## Crystals of space group I4/mmm: density, formation energy and volume per atom

We report here the density, formation energy and volume per atom of 17 crystals of space group I4/mmm, as calculated at the r2SCAN level in VASP 6.6.1. Mean atomic masses were computed from the chemical formulae and do not depend on the calculations.

```
crystal   density (g/cm³)  formation energy (eV/atom)  volume per atom (Å³)  mean atomic mass (u)
Zn4CI4              6.270                      0.3201                 22.99                    87
Ag2Te               7.614                     -0.0508                 24.96                   114
Ca2SnO4             4.527                     -2.6183                 13.78                    38
Ti2VN3              5.642                     -1.7182                  9.26                    31
Pb4CCl4             7.171                     -0.3734                 25.28                   109
Nb2S5               2.398                     -0.6183                 34.24                    49
CoPd8              11.431                     -0.0338                 14.69                   101
BaRh2Sb2            7.787                     -0.7784                 25.02                   117
Ca4CBr4             3.622                     -1.5513                 25.06                    55
Hf4N3              13.663                     -1.7091                 13.13                   108
Mg2ScPO2            3.197                     -2.4086                 13.55                    26
ZrAl3               4.155                     -0.5309                 17.20                    43
LuYCl2F4            3.523                     -3.7681                 24.20                    51
Sn4PbS5             5.580                     -0.4498                 25.07                    84
AgTeSe2             6.959                      0.0100                 23.47                    98
PdPb3O4            10.236                     -0.8853                 16.06                    99
ZrW2N3             12.874                     -0.5015                 10.77                    83
```

The mean atomic mass and the density broadly increase together across the table. This tendency is not without exceptions. Pb4CCl4 has a higher mean atomic mass than ZrW2N3 (109 u against 83 u), yet its density is lower (7.171 g/cm³ against 12.874 g/cm³). The lower density of Pb4CCl4 compared with ZrW2N3, despite its heavier atoms, is explained by its volume per atom: 25.28 Å³ as opposed to 10.77 Å³. The 3 crystals that contain nitrogen have a mean density of 10.726 g/cm³, compared with 6.034 g/cm³ for the remainder.